In this section I turn to 16 crystals of space group F-43m. Their density, formation energy and mean nearest-neighbour distance, as listed below, come from calculations with PBE that I carried out in VASP.

| crystal | density (g/cm³) | formation energy (eV/atom) | mean nearest-neighbour distance (Å) |
|---|---|---|---|
| K2AuBi | 6.674 | −0.220 | 3.395 |
| HfTiW4 | 14.842 | −0.065 | 2.822 |
| CuAuPtSn | 14.079 | −0.117 | 2.802 |
| CuAgPtSn | 11.968 | −0.110 | 2.796 |
| GaAg2Pt | 12.088 | −0.145 | 2.778 |
| Cu2AuPt | 14.608 | 0.007 | 2.676 |
| TiAl4W | 6.139 | −0.091 | 2.676 |
| CsRbTiCl6 | 2.821 | −1.865 | 2.659 |
| AlNiCuAu | 10.458 | −0.232 | 2.614 |
| AlFeNiPt | 10.515 | −0.446 | 2.584 |
| AlCu2Ru | 8.170 | −0.153 | 2.563 |
| ZnCo4NiS8 | 4.794 | −0.465 | 2.242 |
| CaZrSnPbO6 | 6.550 | −2.306 | 2.227 |
| HfGeO4 | 3.396 | −2.450 | 1.798 |
| ZrSiO4 | 2.135 | −3.041 | 1.689 |
| WSiO4 | 3.377 | −1.823 | 1.674 |

The highest formation energy in the table belongs to Cu2AuPt and the lowest to ZrSiO4. There is a tendency, though not a strict one, for the formation energy to increase with the density. I note an exception in AlFeNiPt and TiAl4W. Although AlFeNiPt has a higher density (10.515 g/cm³) than TiAl4W (6.139 g/cm³), its formation energy of −0.446 eV/atom is lower than the −0.091 eV/atom found for TiAl4W. If I take only the 4 crystals that contain oxygen, the mean formation energy comes to −2.405 eV/atom. The remaining crystals give a mean of −0.325 eV/atom. Similar densities do not imply similar formation energies, as K2AuBi and CaZrSnPbO6 show: 6.674 g/cm³ and 6.550 g/cm³ in density, but −0.220 eV/atom and −2.306 eV/atom in formation energy. I should add that these calculations say nothing about whether each of these crystals can actually be made. Some are known only from calculations.